# Calculated band gap, formation energy and effective hole mass of crystals of space group Amm2

Using VASP 6.6.1 at the PBEsol level, the band gap, formation energy and effective hole mass were worked out for 12 crystals of space group Amm2, as the table shows. Unlike the other columns, the mean atomic mass required no calculation beyond the formula.

```
crystal,band gap (eV),formation energy (eV/atom),mean atomic mass (u),hole mass (mₑ)
Li6SbAs,0.44,-0.6670,29.8,0.45
Zn3CdTe2SeS,0.71,-0.5018,84.3,0.19
Ba2Na3SrP3,0.96,-0.7905,58.2,0.30
Be3CdSeS3,1.40,-0.7675,39.3,0.44
Tl2ICl,1.44,-0.8157,142.8,0.33
Mg3CdSeS3,1.91,-1.1710,45.1,0.47
Zr2TiGe3O9,2.35,-2.3640,39.5,0.76
Mg3CdS4,2.47,-1.1877,39.2,0.78
ZrHf2Pb3O9,2.58,-2.6280,80.9,0.56
Zr2TiPb3O9,2.63,-2.5064,66.4,0.54
Ca2TiSnO6,2.64,-2.7127,34.3,1.48
Sr3ZnHF7,2.79,-3.0826,38.5,2.22
```

Broadly, the crystals with the larger band gaps were those with the lower formation energies. A counterexample came from Zn3CdTe2SeS and Li6SbAs: with 0.71 eV the band gap of Zn3CdTe2SeS was larger than the 0.44 eV of Li6SbAs, but its formation energy of −0.5018 eV/atom was higher than −0.6670 eV/atom.